### Table of maximum shift of a host atom, outward shift of the neighbours and gap between filled and empty levels for point defects in crystals that contain hafnium

Here you find 10 point defects in crystals that contain hafnium. For each of them, the maximum shift of a host atom, outward shift of the neighbours and gap between filled and empty levels were calculated with PBEsol in GPAW 26.7.0, and the table shows the results.

| crystal | crystal structure | defect | max. shift of a host atom (Å) | mean outward shift of neighbours (Å) | gap between filled and empty levels (eV) |
|---|---|---|---|---|---|
| HfSi4GeN8 | I-4 | Ge-on-Si antisite, cell of 28 atoms | 0.218 | 0.10 | 2.255 |
| Hf2SnS6 | – | S vacancy (next to 1 Hf and 2 Sn), sheet, cell of 26 atoms | 0.501 | 0.09 | 0.543 |
| HfTe2 | – | Te-on-Hf antisite, sheet, cell of 36 atoms | 0.105 | 0.08 | 0.032 |
| HfPdSi | Pnma | Pd-on-Si antisite, cell of 24 atoms | 0.145 | 0.04 | 0.000 |
| Zr3HfO8 | I-42m | Hf-on-Zr antisite (site 2 of 2), cell of 24 atoms | 0.023 | 0.01 | 4.174 |
| ZrHfO4 | Pmmn | Zr-on-Hf antisite, cell of 48 atoms | 0.016 | 0.00 | 4.130 |
| ZrHfSe4 | I-4m2 | Hf-on-Zr antisite, cell of 30 atoms | 0.018 | -0.01 | 0.000 |
| Hf2SiGeO8 | I-4 | Ge-on-Hf antisite (site 1 of 2), cell of 24 atoms | 0.228 | -0.04 | 2.075 |
| HfS2 | – | S-on-Hf antisite, sheet, cell of 36 atoms | 0.863 | -0.05 | 1.122 |
| HfGe2N4 | R3m | Ge-on-Hf antisite (6-fold site), cell of 28 atoms | 0.124 | -0.11 | 1.097 |

The outward shift of the neighbours and the gap between filled and empty levels vary here without any evident relation to each other. With 0.10 Å, the outward shift of the neighbours of the Ge-on-Si antisite in HfSi4GeN8 is the largest in this table. The outward shift of the neighbours of the Ge-on-Hf antisite in HfGe2N4, -0.11 Å, is the smallest.